# Mean nearest-neighbour distances for a set of crystals of three elements

This table holds calculated mean nearest-neighbour distances for 9 crystals of three elements. The method is PET-OMAD-S+D3(BJ), the program UPET 0.3.1. The mean atomic mass needs no calculation beyond the formula.

```
crystal,mean nearest-neighbour distance (Å),mean atomic mass (u)
AlB3N4 (Imm2),1.50,14.43
ScVO4 (I4_1/amd),1.77,26.65
ScAlO3 (R32),1.94,23.99
CaTa2O6 (P4_2/mnm),2.01,55.33
Mg2ZnO3 (P-3m1),2.09,27.00
GaInN2 (R-3m),2.17,53.14
CdZnS2 (R3m),2.35,60.48
ScNiSb (half-Heusler),2.58,75.14
PbBi4Te7 (P-3m1),3.08,161.36
```

PbBi4Te7 has the largest mean nearest-neighbour distance, 3.08 Å, and AlB3N4 the smallest, 1.50 Å. A larger mean nearest-neighbour distance tends to go with a higher mean atomic mass. Compare ScAlO3 with ScVO4: mean nearest-neighbour distance 1.94 Å against 1.77 Å, mean atomic mass 23.99 u against 26.65 u. The mean nearest-neighbour distance of ScAlO3 is larger, and still its mean atomic mass is lower.